Table of formation energy and density of states near the Fermi level for crystals of two elements

Listed here are 11 crystals of two elements with their formation energy and density of states near the Fermi level, all calculated with AM05 using SIESTA.

| crystal | structure | formation energy (eV/atom) | DOS within 0.2 eV of the Fermi level (states/eV per atom) |
|---|---|---|---|
| MgPd3 | Cu3Au type | −0.44 | 0.9 |
| Ga4Pb | P4/nbm | 0.07 | 0.4 |
| Ni2W3 | Immm | 0.14 | 0.7 |
| Nb2S5 | I4/mmm | −0.55 | 0.4 |
| InTe3 | R3m | −0.03 | 0.7 |
| Ba3N | P6_3/mcm | −0.46 | 0.6 |
| TaNb | Cmme | 0.00 | 1.4 |
| TaAl2 | fluorite | 0.68 | 1.0 |
| InSn | NiAs type | 0.10 | 0.5 |
| SiSn3 | I-42d | 0.14 | 0.5 |
| NiSe | zinc blende | −0.01 | 1.0 |

Within this set of crystals, the formation energy cannot be read off from the density of states near the Fermi level.